### Results for point defects in crystals that contain selenium, distance to the site's neighbours and change in volume per atom

Below are distance to the site's neighbours and change in volume per atom for 10 point defects in crystals that contain selenium. Every value comes from r2SCAN+D3(BJ) calculations done in GPAW.

| crystal | crystal structure | defect | mean distance to neighbours (Å) | change in volume (%) |
|---|---|---|---|---|
| ZrHfSe2S2 | P-3m1 | V-doped, cell of 24 atoms | 2.467 | -2.700 |
| Mo4Se5S3 | P3m1 | 20% P | 2.410 | -2.385 |
| PtSe2 | CdI2 type | Au-doped, cell of 27 atoms | 2.622 | -2.169 |
| Mo2TeSe2S | P3m1 | P-doped, cell of 36 atoms | 2.436 | -1.356 |
| WSe2 | P6_3/mmc | C-doped, cell of 24 atoms | 2.020 | -0.818 |
| In8Se7S | Pm | 12.5% Cd | 2.640 | -0.173 |
| GaTlTeSe | R3m | Bi-doped, cell of 28 atoms | 2.692 | 0.004 |
| GaSe | P6_3/mmc | Cd-doped, cell of 32 atoms | 2.578 | 0.077 |
| HfSeS | P-3m1 | I-doped, cell of 24 atoms | 2.944 | 3.095 |
| Sn2SeS3 | P3m1 | 16.7% I | 3.089 | 6.310 |

Looking down the distance to the site's neighbours column, the values run from 2.020 Å for C-doped WSe2 to 3.089 Å for Sn2SeS3 with 16.7% I. As a rule, though with exceptions, the distance to the site's neighbours is larger in crystals whose change in volume per atom is larger. An exception is C-doped WSe2 against V-doped ZrHfSe2S2. Its change in volume per atom is larger (-0.818 % against -2.700 %), yet its distance to the site's neighbours is smaller (2.020 Å against 2.467 Å).